HISS calculations in the unnamed plane-wave code gave the distance to the site's neighbours, change in volume per atom and density of states near the Fermi level listed here for 9 point defects in crystals that contain titanium.

```
crystal   crystal structure                      defect  mean distance to neighbours (Å)  change in volume (%)  DOS within 0.4 eV of the Fermi level (states/eV per atom)
Ti2O              CdI2 type   F-doped, cell of 27 atoms                             2.21                  0.94                                                       0.27
TiN               rock salt  Pt-doped, cell of 54 atoms                             2.30                  1.36                                                       0.25
Ti2SbP             P6_3/mmc  Ge-doped, cell of 32 atoms                             2.69                 −1.07                                                       0.33
Ti2Cu                I4/mmm                      20% Ni                             2.75                 −1.19                                                       0.36
Ti4As3                I-43d  Sc-doped, cell of 28 atoms                             2.78                  1.38                                                       0.50
Ti10Ga6C              P-31m  Zn-doped, cell of 51 atoms                             2.82                  0.05                                                       0.56
TiAl3                I4/mmm                    8.33% Hg                             2.83                  2.12                                                       0.32
Ti2AlN             P6_3/mmc                    12.5% Si                             2.84                 −0.96                                                       0.32
Ti5Sn3             P6_3/mcm  Zr-doped, cell of 32 atoms                             3.21                  0.98                                                       0.45
```

The data gave no sign of a clear link between change in volume per atom and distance to the site's neighbours. In change in volume per atom, the table spanned −1.19 % (Ti2Cu with 20% Ni) to 2.12 % (TiAl3 with 8.33% Hg). With a change in volume per atom of 1.36 %, Pt-doped TiN was close to Sc-doped Ti4As3 at 1.38 %. In distance to the site's neighbours, however, the two stood apart, at 2.30 Å and 2.78 Å.